All entries are calculated values: the Poisson's ratio, shear modulus, volume per atom and transverse speed of sound of 13 crystals that contain calcium, computed with PET-MAD-S 1.6 using UPET.

\begin{tabular}{lrrrrr}
\hline
crystal & structure & Poisson's ratio & shear modulus (GPa) & volume per atom (Å³) & transverse speed of sound (km/s) \\
\hline
CaP2C & R-3m & 0.4149 & 6.07 & 26.77 & 1.85 \\
CaPb2 & Pnma & 0.3811 & 8.93 & 30.84 & 1.05 \\
CaAg2S2 & P-3m1 & 0.3419 & 21.69 & 20.85 & 2.06 \\
SrCa3Zn2As4 & Amm2 & 0.3339 & 14.17 & 28.93 & 1.97 \\
BaCa2F6 & Immm & 0.3208 & 30.46 & 15.49 & 2.78 \\
CaCd2P2 & P-3m1 & 0.2528 & 34.75 & 22.44 & 2.68 \\
Ca6Ag6SbAsP4 & P-6 & 0.2499 & 38.73 & 21.00 & 2.70 \\
Ca2AgPb & Amm2 & 0.2492 & 20.25 & 28.92 & 1.89 \\
Ca2Cl3F & Pmn2\_1 & 0.2445 & 18.73 & 21.39 & 2.65 \\
CaMgS2 & Imma & 0.2310 & 45.09 & 20.43 & 4.16 \\
Ca3SbCl3 & Pm-3m & 0.2169 & 23.50 & 30.01 & 2.92 \\
CaMg2AsN & C2/m & 0.1903 & 41.72 & 21.34 & 3.88 \\
SrCa3Hg2Sn2 & P-4m2 & 0.1655 & 35.31 & 29.02 & 2.41 \\
\hline
\end{tabular}

Shear modulus and transverse speed of sound are positively correlated in this set: crystals whose shear modulus is higher mostly have a higher transverse speed of sound. One exception concerns SrCa3Hg2Sn2 and Ca3SbCl3. The shear modulus is higher for SrCa3Hg2Sn2 (35.31 GPa) than for Ca3SbCl3 (23.50 GPa), whereas the transverse speed of sound is lower for SrCa3Hg2Sn2 (2.41 km/s) than for Ca3SbCl3 (2.92 km/s). The comparison of CaAg2S2 with Ca2Cl3F also departs from the trend. Although the shear modulus of CaAg2S2 is higher (21.69 GPa compared with 18.73 GPa), its transverse speed of sound of 2.06 km/s is lower than the 2.65 km/s found for Ca2Cl3F. Not all of these crystals are necessarily makeable, and calculations of this kind do not decide the matter. Some exist only on paper.